### A table of band gap and ionisation energy for films with (001) faces

For 13 films with (001) faces, the band gap and ionisation energy were computed with HSE06@PBE in GPAW, and the results appear in the table. The calculations started from structures that had already been relaxed with PBEsol.

```
crystal,crystal structure,film,band gap (eV),ionisation energy (eV)
NbAlO4(001),C2/m,6.2 Å,5.75,8.099
ZrHfO4(001),–,"8 Å, O at the surface",5.14,7.550
MgTa2O6(001),P4_2/mnm,13.8 Å,4.69,8.754
WPbO4(001),I4_1/a,11.9 Å,4.27,7.870
SnF2(001),P4_12_12,10.3 Å,3.89,6.222
MgS(001),rock salt,12.9 Å,3.83,6.157
AlGaO3(001),C2/m,22.2 Å,3.75,8.007
BaO(001),rock salt,11.2 Å,3.30,4.225
SiGeO4(001),P-42_1m,11.1 Å,2.78,7.824
BaSiN2(001),Cmce,3.8 Å,2.40,3.659
Ta3N5(001),Cmcm,10.2 Å,2.39,5.382
Li3Ag2Br5(001),–,"14 Å, Ag at the surface",2.36,5.746
PbSe(001),rock salt,9.2 Å,1.08,4.645
```

The ionisation energy ranged from 3.659 eV for BaSiN2(001) to 8.754 eV for MgTa2O6(001). Crystals with a larger band gap mostly had a higher ionisation energy as well. Not every pair followed this tendency. ZrHfO4(001) had the larger band gap (5.14 eV against 3.75 eV for AlGaO3(001)), yet its ionisation energy was lower: 7.550 eV against 8.007 eV. BaSiN2(001) and Li3Ag2Br5(001) had nearly the same band gap, 2.40 eV and 2.36 eV, but clearly different ionisation energies: 3.659 eV and 5.746 eV. The mean ionisation energy was 7.476 eV for the 7 crystals that contain oxygen and 5.302 eV for the remainder.